The table lists change in volume per atom, distance to the site's neighbours and substitution energy for 7 point defects in crystals that contain aluminium, calculated with HSE06 in the unnamed code.

```
crystal,crystal structure,defect,change in volume (%),mean distance to neighbours (Å),substitution energy (eV)
Al,I4/mmm,"In-doped, cell of 36 atoms",1.714,2.9310,0.740
Zr2Al4C5,R-3m,"N-doped, cell of 33 atoms",-1.010,2.0480,-3.450
AlNi,CsCl type,"Cd-doped, cell of 32 atoms",3.137,2.6442,2.634
AlRu,CsCl type,"Pd-doped, cell of 32 atoms",0.252,2.6314,-1.502
AlB2,P6/mmm,"Sn-doped, cell of 24 atoms",6.061,2.5238,3.830
TaNb3Al12,P2/m,"Ni-doped, cell of 32 atoms",-0.210,2.7926,0.827
Al2Ru,I4/mmm,"Cd-doped, cell of 48 atoms",1.020,2.8390,2.395
```

The substitution energy is mostly higher where the change in volume per atom is larger. Compare In-doped Al with Ni-doped TaNb3Al12. With 1.714 %, In-doped Al has the larger change in volume per atom (against -0.210 %), yet its substitution energy of 0.740 eV is lower than the 0.827 eV of Ni-doped TaNb3Al12. Change in volume per atom ranges from -1.010 % for N-doped Zr2Al4C5 to 6.061 % for Sn-doped AlB2.

The defects are neutral. Their energies are for atoms exchanged with the pure elements.